Calculated densities for crystals of space group R3m

For 10 crystals of space group R3m, we calculated the densities with PBEsol, running VASP 6.6.1. Here is what came out. The mean atomic mass is not a calculated result. It follows directly from the formula.

| crystal | density (g/cm³) | mean atomic mass (u) |
|---|---|---|
| SnSe2 | 6.38 | 92.2 |
| CrO2 | 4.64 | 28.0 |
| SnTe | 6.55 | 123.2 |
| GaBAs2 | 5.25 | 57.6 |
| NaCl | 2.17 | 29.2 |
| CSO | 1.48 | 20.0 |
| ZnCdTe2 | 5.71 | 108.2 |
| Al | 2.76 | 27.0 |
| InSe | 5.50 | 96.9 |
| NaI | 2.84 | 74.9 |

Where the density is higher, the mean atomic mass is usually higher too. Compare SnSe2 with ZnCdTe2. The density is higher for SnSe2 (6.38 g/cm³ against 5.71 g/cm³), but the mean atomic mass of SnSe2 is lower (92.2 u against 108.2 u). The lower density of ZnCdTe2 comes entirely from how much space its atoms need. Its volume per atom is 31.4 Å³, against 24.0 Å³ for SnSe2, which outweighs the heavier atoms of ZnCdTe2.